# Computed volume per atom and density of crystals of two elements

Below are volume per atom and density of 12 crystals of two elements, calculated with PBEsol+D3 using VASP. The mean atomic mass follows directly from each formula and is not a result of the calculations.

```
crystal             volume per atom (Å³)  mean atomic mass (u)  density (g/cm³)
MnPt (P4/mmm)                      13.88                   125            14.96
MoTe2 (P6_3/mmc)                   23.54                   117             8.26
TaS2 (CdI2 type)                   17.89                    82             7.58
NiO (rock salt)                     8.64                    37             7.18
ScGa3 (Cu3Au type)                 16.01                    64             6.59
ZnSe (zinc blende)                 21.73                    72             5.51
CdS (wurtzite)                     24.16                    72             4.96
ZnS (wurtzite)                     18.76                    49             4.31
GaP (zinc blende)                  19.76                    50             4.23
MgB2 (cubic Laves)                  8.51                    15             2.99
BN (R3m)                            8.62                    12             2.39
CaCl2 (rutile)                     27.15                    37             2.26
```

The density is highest for MnPt and lowest for CaCl2, at 14.96 g/cm³ and 2.26 g/cm³ respectively. On the whole, mean atomic mass follows density: where the density is higher, the mean atomic mass tends to be higher.

The trend does not hold for NiO and CdS. Although the density of NiO is higher (7.18 g/cm³ versus 4.96 g/cm³), its mean atomic mass is lower (37 u versus 72 u). CdS is the less dense of the two even with heavier atoms. The reason is the room they take, 24.16 Å³ per atom compared with 8.64 Å³ for NiO, because density is mass per atom over volume per atom.